# Films with (10-10) faces that contain copper: mean nearest-neighbour distance and surface energy

The table lists the mean nearest-neighbour distance and surface energy of 9 films with (10-10) faces that contain copper, calculated with PET-OMat-S in UPET.

```
crystal             crystal structure    film  mean nearest-neighbour distance (Å)  surface energy (J/m²)
Cu5W(10-10)                    P6_322  11.7 Å                               2.5250                   2.09
NiCuSb2(10-10)                  P-3m1  10.5 Å                               2.5401                   0.74
AlCu(10-10)                      R-3m   6.3 Å                               2.5025                   1.05
CoCu(10-10)                 NiAs type   6.4 Å                               2.4313                   1.80
CoCu2Au3Sn6(10-10)              P-3m1   7.2 Å                               2.6379                   0.61
NiCu3Pt2(10-10)                 P-3m1   7.0 Å                               2.5142                   1.79
Nb2Al3Cu(10-10)              P6_3/mmc   4.4 Å                               2.5576                   1.88
NiCuTe2(10-10)                  P-3m1  10.8 Å                               2.6066                   0.35
CuAuSb2(10-10)                  P-3m1   7.4 Å                               2.6589                   0.31
```

Among these crystals, the mean nearest-neighbour distance is largest for CuAuSb2(10-10) and smallest for CoCu(10-10), at 2.6589 Å and 2.4313 Å respectively. As a rule, a larger mean nearest-neighbour distance goes with a lower surface energy, though the pattern is not strict. One counterexample is Nb2Al3Cu(10-10), whose mean nearest-neighbour distance of 2.5576 Å is larger than that of AlCu(10-10) (2.5025 Å), although its surface energy, 1.88 J/m², is higher than the 1.05 J/m² of AlCu(10-10). Cu5W(10-10) is another exception: it has the larger mean nearest-neighbour distance (2.5250 Å against 2.4313 Å for CoCu(10-10)), yet its surface energy is higher, at 2.09 J/m² compared with 1.80 J/m².